### Crystals of space group P-6m2: Fermi velocity, density of states near the Fermi level and volume per atom

The Fermi velocity, density of states near the Fermi level and volume per atom in this table came from PBEsol calculations run in VASP, one for each of the 11 crystals of space group P-6m2.

\begin{tabular}{lrrr}
\hline
crystal & mean Fermi velocity (×10⁵ m/s) & DOS within 0.2 eV of the Fermi level (states/eV per atom) & volume per atom (Å³) \\
\hline
Au3Pt & 9.1 & 0.37 & 16.5 \\
Ag3Pd & 8.7 & 0.36 & 16.0 \\
Be3In & 8.1 & 0.31 & 13.3 \\
GaIr2Sb & 7.6 & 0.38 & 17.7 \\
SrPtSb & 6.2 & 0.48 & 26.2 \\
IrRu3 & 6.1 & 0.75 & 13.5 \\
PtGe & 5.0 & 0.20 & 18.2 \\
TaVPC & 3.6 & 0.64 & 15.2 \\
In2CoCu & 3.4 & 0.69 & 16.3 \\
MnFe3 & 3.2 & 1.20 & 9.9 \\
BaLu2Ti & 2.7 & 1.18 & 28.3 \\
\hline
\end{tabular}

Crystals whose Fermi velocity was higher usually had a density of states near the Fermi level that was lower, with some exceptions. One exception was Au3Pt against PtGe. Au3Pt had the higher Fermi velocity (9.1 ×10⁵ m/s against 5.0 ×10⁵ m/s), yet its density of states near the Fermi level was higher, 0.37 states/eV per atom against 0.20 states/eV per atom.